Given below are band gap and effective electron mass of 10 crystals that contain nitrogen, as calculated with AM05 using SIESTA 5.4.2. Relaxation of the structures was done earlier, with PBE, a different method. The mean atomic mass column is fixed by composition and is not a result of the calculations.

<table>
<tr><th>crystal</th><th>structure</th><th>mean atomic mass (u)</th><th>band gap (eV)</th><th>electron mass (mₑ)</th></tr>
<tr><td>Sc3Al2InN6</td><td>P4mm</td><td>32.3</td><td>0.351</td><td>0.23</td></tr>
<tr><td>ScInN2</td><td>P4/nmm</td><td>46.9</td><td>0.484</td><td>0.30</td></tr>
<tr><td>AlGa2In3N6</td><td>Cm</td><td>49.6</td><td>0.609</td><td>0.09</td></tr>
<tr><td>YInN2</td><td>P4/nmm</td><td>57.9</td><td>0.632</td><td>0.26</td></tr>
<tr><td>ScAlInN3</td><td>P3m1</td><td>38.1</td><td>0.928</td><td>0.46</td></tr>
<tr><td>Sr2NF</td><td>R-3m</td><td>52.1</td><td>1.526</td><td>0.32</td></tr>
<tr><td>Y3Al2BN6</td><td>P3m1</td><td>34.6</td><td>1.697</td><td>0.26</td></tr>
<tr><td>Sc3AlGa2N6</td><td>Cm</td><td>32.1</td><td>2.446</td><td>0.33</td></tr>
<tr><td>Sc3Al2BN6</td><td>P3m1</td><td>23.6</td><td>2.670</td><td>0.73</td></tr>
<tr><td>HfSi5N8</td><td>Pm</td><td>30.8</td><td>2.735</td><td>0.92</td></tr>
</table>

The band gap ranges from 0.351 eV for Sc3Al2InN6 to 2.735 eV for HfSi5N8. Where the effective electron mass is larger, the band gap is usually larger as well. Against this trend, the band gap of ScAlInN3 (0.928 eV) is smaller than that of Y3Al2BN6 (1.697 eV), even though the effective electron mass of ScAlInN3 (0.46 mₑ) is larger than that of Y3Al2BN6 (0.26 mₑ).